### Computed Young's modulus and band gap for crystals of space group R-3m

For 9 crystals of space group R-3m, the table gives the Young's modulus and band gap obtained from PBE calculations in the unnamed plane-wave code.

```json
[
  {"crystal": "In4SiGe3O14", "Young's modulus (GPa)": 211.49, "band gap (eV)": 1.15},
  {"crystal": "Sc5PN4", "Young's modulus (GPa)": 273.00, "band gap (eV)": 0.00},
  {"crystal": "CoO", "Young's modulus (GPa)": 193.13, "band gap (eV)": 0.00},
  {"crystal": "GaIn3Cd2O8", "Young's modulus (GPa)": 125.49, "band gap (eV)": 0.96},
  {"crystal": "HfGeN2", "Young's modulus (GPa)": 241.70, "band gap (eV)": 0.17},
  {"crystal": "Mg4ZnO5", "Young's modulus (GPa)": 240.22, "band gap (eV)": 3.24},
  {"crystal": "Y2ScInN4", "Young's modulus (GPa)": 247.30, "band gap (eV)": 0.86},
  {"crystal": "Sn2Se3S", "Young's modulus (GPa)": 50.50, "band gap (eV)": 0.36},
  {"crystal": "B6Sb", "Young's modulus (GPa)": 317.82, "band gap (eV)": 2.00}
]
```

Consider HfGeN2 and Mg4ZnO5: the Young's moduli are nearly equal, 241.70 GPa and 240.22 GPa, but the band gaps are 0.17 eV and 3.24 eV. For these crystals, knowing the Young's modulus says little about the band gap. Of the entries, 3 contain nitrogen, and their mean band gap is 0.34 eV, compared with 1.28 eV for the remaining crystals.